## Gap between filled and empty levels and maximum atomic spin moment of point defects in crystals that contain titanium

This page collects calculated gap between filled and empty levels and maximum atomic spin moment for 10 point defects in crystals that contain titanium. The calculations used HSE06 in the unnamed plane-wave code. All calculations start from structures relaxed with PBE.

```
crystal     crystal structure                                      defect  gap between filled and empty levels (eV)  max. spin moment of an atom (μB)
Zr3TiO8                 I-42m  Zr vacancy (8-fold site), cell of 23 atoms                                     0.000                             0.578
BaTiO3               P6_3/mmc                  In-doped, cell of 30 atoms                                     0.000                             0.132
Ba2TiPbO6                P4mm                Ti vacancy, cell of 39 atoms                                     0.000                             0.882
TiZnO3                 Pna2_1                  Al-doped, cell of 40 atoms                                     0.420                             0.453
TiSi2O6                    C2                   P-doped, cell of 36 atoms                                     2.312                             0.351
Ba2SrTi3O9               P4mm  Ti vacancy (site 1 of 3), cell of 29 atoms                                     0.000                             0.638
TiCoO3                    R-3                  Hf-doped, cell of 40 atoms                                     3.400                             2.605
TiPN3                    Amm2                   C-doped, cell of 30 atoms                                     1.335                             0.307
Mg2TiGeO6                  R3                   F-doped, cell of 40 atoms                                     0.898                             0.619
TiO2                     C2/m                                     6.25% N                                     2.233                             0.601
```

We see no clear pattern between maximum atomic spin moment and gap between filled and empty levels in this set.